Table of maximum gap near the Fermi level and substitution energy for point defects in crystals that contain tellurium

The maximum gap near the Fermi level and substitution energy given here for 20 point defects in crystals that contain tellurium came from PBEsol calculations run in GPAW.

<table>
<tr><th>crystal</th><th>crystal structure</th><th>defect</th><th>max. gap near the Fermi level (eV)</th><th>substitution energy (eV)</th></tr>
<tr><td>Ge4SnTe4Se</td><td>Cm</td><td>P-doped, cell of 30 atoms</td><td>0.22</td><td>0.6</td></tr>
<tr><td>CaY2Te2Se2</td><td>P2/m</td><td>Bi-doped, cell of 28 atoms</td><td>0.24</td><td>3.3</td></tr>
<tr><td>BiSbTe3</td><td>–</td><td>Mn-doped, sheet, cell of 20 atoms</td><td>0.35</td><td>0.8</td></tr>
<tr><td>Bi2Sb2Te3Se3</td><td>–</td><td>Br-doped, sheet, cell of 20 atoms</td><td>0.36</td><td>−0.4</td></tr>
<tr><td>CdCu2SnTe4</td><td>I-42m</td><td>Mg-doped, cell of 32 atoms</td><td>0.36</td><td>−0.9</td></tr>
<tr><td>Zn3Cd2Te2Se3</td><td>R3m</td><td>P-doped, cell of 30 atoms</td><td>0.47</td><td>1.4</td></tr>
<tr><td>ZnCd3Te4</td><td>P-43m</td><td>Ga-doped, cell of 32 atoms</td><td>0.52</td><td>0.8</td></tr>
<tr><td>Zn2TeSe</td><td>P3m1</td><td>P-doped, cell of 36 atoms</td><td>0.59</td><td>0.8</td></tr>
<tr><td>CdTe</td><td>wurtzite</td><td>S-doped, cell of 36 atoms</td><td>0.63</td><td>−0.3</td></tr>
<tr><td>Mg3Ag2Te4</td><td>P-43m</td><td>Sb-doped, cell of 36 atoms</td><td>0.65</td><td>1.7</td></tr>
<tr><td>Cd5TeSe4</td><td>Imm2</td><td>Bi-doped, cell of 30 atoms</td><td>0.66</td><td>1.9</td></tr>
<tr><td>MgZnCd3Te5</td><td>R3m</td><td>Cl-doped, cell of 30 atoms</td><td>0.69</td><td>0.1</td></tr>
<tr><td>Zn5TeS4</td><td>R3m</td><td>P-doped, cell of 30 atoms</td><td>0.81</td><td>1.8</td></tr>
<tr><td>MoTeS</td><td>–</td><td>Br-doped, sheet, cell of 36 atoms</td><td>0.95</td><td>0.4</td></tr>
<tr><td>BeCd2Te3</td><td>P3m1</td><td>Bi-doped, cell of 24 atoms</td><td>0.96</td><td>1.7</td></tr>
<tr><td>ScBi2SbTe6</td><td>–</td><td>Cd-doped, sheet, cell of 20 atoms</td><td>1.01</td><td>0.4</td></tr>
<tr><td>ZnTe</td><td>wurtzite</td><td>Br-doped, cell of 36 atoms</td><td>1.10</td><td>0.7</td></tr>
<tr><td>Be3Te2S</td><td>Cc</td><td>Li-doped, cell of 36 atoms</td><td>1.69</td><td>0.3</td></tr>
<tr><td>Mg3TeO6</td><td>R-3</td><td>N-doped, cell of 40 atoms</td><td>1.93</td><td>5.4</td></tr>
<tr><td>MgTe</td><td>wurtzite</td><td>P-doped, cell of 36 atoms</td><td>2.36</td><td>2.1</td></tr>
</table>

The table showed no evident trend linking the maximum gap near the Fermi level to the substitution energy. Averaged over the 4 crystals that contain magnesium, the substitution energy was 2.3 eV. For the remaining crystals the mean was 0.8 eV.

The defects were neutral, and their energies are for atoms exchanged with the pure elements.